The values in the table come from LAK calculations in VASP 6.6.1 and give the mean nearest-neighbour distance, elastic constant C44, effective electron mass and density of 6 crystals that contain arsenic.

\begin{tabular}{lrrrrr}
\hline
crystal & structure & mean nearest-neighbour distance (Å) & C44 (GPa) & electron mass (mₑ) & density (g/cm³) \\
\hline
K2Ca2BiAs & P4mm & 3.2022 & 7 & 0.21 & 3.27 \\
Al2InAsP2 & P3m1 & 2.4495 & 41 & 0.37 & 3.59 \\
AlAs & wurtzite & 2.4799 & 38 & 0.33 & 3.59 \\
Al3Sb2As & P3m1 & 2.5961 & 33 & 0.14 & 3.91 \\
AlInAs2 & P-4m2 & 2.5459 & 47 & 0.09 & 4.57 \\
GaAs & zinc blende & 2.4930 & 60 & 0.06 & 5.03 \\
\hline
\end{tabular}

The elastic constant C44 ranges from 7 GPa for K2Ca2BiAs to 60 GPa for GaAs. Crystals with a higher elastic constant C44 tend to have a higher density as well, though the relation is not strict. Al2InAsP2 and Al3Sb2As go against this tendency: Al2InAsP2 has the higher elastic constant C44 (41 GPa against 33 GPa), yet its density is lower (3.59 g/cm³ against 3.91 g/cm³).